Using VASP with HSE06, we calculated the ionisation energy, minimum direct gap and electron affinity of 11 films with (001) faces. The table summarizes the values. Structural relaxation was done in advance with PBE, and these calculations start from the relaxed structures.

| crystal | crystal structure | film | ionisation energy (eV) | minimum direct gap (eV) | electron affinity (eV) |
|---|---|---|---|---|---|
| Ge(001) | diamond | 18.7 Å, H-capped | 4.800 | 1.166 | 3.6 |
| PbTe(001) | rock salt | 9.8 Å | 4.934 | 1.318 | 3.6 |
| PbS(001) | rock salt | 18.0 Å | 4.862 | 1.694 | 3.2 |
| TlI(001) | rock salt | 14.2 Å | 5.862 | 3.234 | 2.6 |
| SrO(001) | rock salt | 13.0 Å | 4.551 | 3.417 | 1.1 |
| CsGaS2(001) | C2/c | 11.0 Å | 5.936 | 3.681 | 2.3 |
| ZrTiO4(001) | – | 8 Å, O at the surface | 7.205 | 3.952 | 3.3 |
| HfO2(001) | I4_1/amd | 13.2 Å | 6.928 | 5.182 | 1.9 |
| KNa2F3(001) | – | 8 Å, Na at the surface | 8.160 | 6.706 | 1.5 |
| RbBH4(001) | F-43m | 13.9 Å | 7.504 | 6.735 | 0.8 |
| AlPO4(001) | P2_1 | 4.5 Å | 9.597 | 7.311 | 2.3 |

The minimum direct gap and the electron affinity mostly move in opposite directions. A crystal with a larger minimum direct gap usually has a smaller electron affinity. One exception: AlPO4(001) has a larger minimum direct gap than SrO(001) (7.311 eV against 3.417 eV), while the electron affinity of AlPO4(001) is larger (2.3 eV against 1.1 eV). In the comparison of ZrTiO4(001) with TlI(001), the tendency is broken as well. The minimum direct gap is 3.952 eV for ZrTiO4(001) and 3.234 eV for TlI(001), so ZrTiO4(001) has the larger minimum direct gap. The electron affinity of ZrTiO4(001) is still larger, with 3.3 eV against 2.6 eV.